We calculated the volume per atom and density of 10 crystals of two elements with r2SCAN+SOC. The calculations were run in VASP. The results are in the table. The mean atomic mass follows from the formula alone. It is not a result of the calculations.

```
crystal             volume per atom (Å³)  mean atomic mass (u)  density (g/cm³)
GaP (zinc blende)                  20.24                  50.3             4.13
CsBr (CsCl type)                   40.38                 106.4             4.38
ZnSe (zinc blende)                 22.76                  72.2             5.27
GaAs (zinc blende)                 22.74                  72.3             5.28
ZrO2 (P4_2/nmc)                    11.30                  41.1             6.04
GaN (zinc blende)                  11.44                  41.9             6.08
ZrO2 (fluorite)                    10.99                  41.1             6.21
SnO (P4/nmm)                       17.77                  67.4             6.29
SnTe (rock salt)                   32.34                 123.2             6.32
PbTe (rock salt)                   34.90                 167.4             7.97
```

The density is highest for PbTe, at 7.97 g/cm³. It is lowest for GaP, at 4.13 g/cm³. The density does not tell us much about the mean atomic mass in this table. There is no clear pattern. The density of SnO (6.29 g/cm³) is close to that of SnTe (6.32 g/cm³). The mean atomic mass is not close, though. It is 67.4 u for SnO and 123.2 u for SnTe. In the series GaN 6.08 g/cm³, GaP 4.13 g/cm³, GaAs 5.28 g/cm³, one element moves down its group. The density does not change in one direction only.